### Calculated surface energy and mean nearest-neighbour distance for films with (010) faces

The following 11 films with (010) faces were calculated with PET-MAD-S 1.6. The program was UPET 0.3.1. The table shows their surface energy and mean nearest-neighbour distance.

```json
[
  {"crystal": "SnO2(010)", "crystal structure": "Pbcn", "film": "8.7 Å", "surface energy (J/m²)": 1.601, "mean nearest-neighbour distance (Å)": 2.00},
  {"crystal": "TaNbP4(010)", "crystal structure": "Cm", "film": "6.5 Å", "surface energy (J/m²)": 1.983, "mean nearest-neighbour distance (Å)": 2.38},
  {"crystal": "Cd3Te2Se(010)", "crystal structure": "Imm2", "film": "20.6 Å", "surface energy (J/m²)": 0.277, "mean nearest-neighbour distance (Å)": 2.71},
  {"crystal": "Sc2AlIn2N5(010)", "crystal structure": "Imm2", "film": "9.2 Å", "surface energy (J/m²)": 1.067, "mean nearest-neighbour distance (Å)": 2.17},
  {"crystal": "Ag2Te(010)", "crystal structure": "P2_1/c", "film": "4.4 Å", "surface energy (J/m²)": 0.279, "mean nearest-neighbour distance (Å)": 2.75},
  {"crystal": "SiGeO4(010)", "crystal structure": "Cc", "film": "4.4 Å", "surface energy (J/m²)": 0.554, "mean nearest-neighbour distance (Å)": 1.64},
  {"crystal": "Pt3Ge(010)", "crystal structure": "C2/m", "film": "7.8 Å", "surface energy (J/m²)": 1.811, "mean nearest-neighbour distance (Å)": 2.44},
  {"crystal": "Mo2Si3Ge(010)", "crystal structure": "Amm2", "film": "9.1 Å", "surface energy (J/m²)": 1.999, "mean nearest-neighbour distance (Å)": 2.54},
  {"crystal": "WSiGe(010)", "crystal structure": "Cmcm", "film": "4.0 Å", "surface energy (J/m²)": 1.500, "mean nearest-neighbour distance (Å)": 2.47},
  {"crystal": "PdSnS(010)", "crystal structure": "Pca2_1", "film": "18.3 Å", "surface energy (J/m²)": 0.870, "mean nearest-neighbour distance (Å)": 2.47},
  {"crystal": "Ga2InP3(010)", "crystal structure": "Imm2", "film": "17.7 Å", "surface energy (J/m²)": 0.834, "mean nearest-neighbour distance (Å)": 2.38}
]
```

Here the surface energy does not follow the mean nearest-neighbour distance in any clear way. At the top of the range lies Mo2Si3Ge(010), with a surface energy of 1.999 J/m². At the bottom lies Cd3Te2Se(010), with 0.277 J/m². The crystals Pt3Ge(010) and PdSnS(010) have almost equal mean nearest-neighbour distance (2.44 Å and 2.47 Å). Yet their surface energy is clearly different (1.811 J/m² and 0.870 J/m²).